### Comparing ionisation energy, minimum direct gap and electron affinity across films that contain oxygen

The table lists the ionisation energy, minimum direct gap and electron affinity of 8 films that contain oxygen. All values were calculated with vdW-DF-cx in VASP. The structures used here come from an earlier relaxation with PBE.

```
crystal,crystal structure,film,ionisation energy (eV),minimum direct gap (eV),electron affinity (eV)
HfTiO4(010),Pc,5.0 Å,7.796,3.309,4.487
ZrO2(100),P4_2/nmc,5.4 Å,5.059,2.630,2.433
HfO2(001),rutile,19.4 Å,5.765,3.415,2.350
SiGeO4(110),C222_1,5.1 Å,8.525,4.136,4.442
YNbO4(001),P2/c,10.6 Å,7.292,3.497,3.865
SiO2(001),P4_12_12,7.1 Å,8.195,3.511,4.698
In2O3(010),Pbcn,11.2 Å,6.498,0.249,6.249
ZnO(10-10),wurtzite,11.4 Å,5.955,0.893,5.062
```

Of all the crystals, SiGeO4(110) has the largest minimum direct gap (4.136 eV). In2O3(010) has the smallest minimum direct gap (0.249 eV). The ionisation energy and the minimum direct gap tend to rise together. A crystal with a higher ionisation energy usually has a larger minimum direct gap too. In2O3(010) does not fit the trend when compared with ZrO2(100). It has the higher ionisation energy of the two (6.498 eV and 5.059 eV). However, its minimum direct gap is smaller (0.249 eV and 2.630 eV).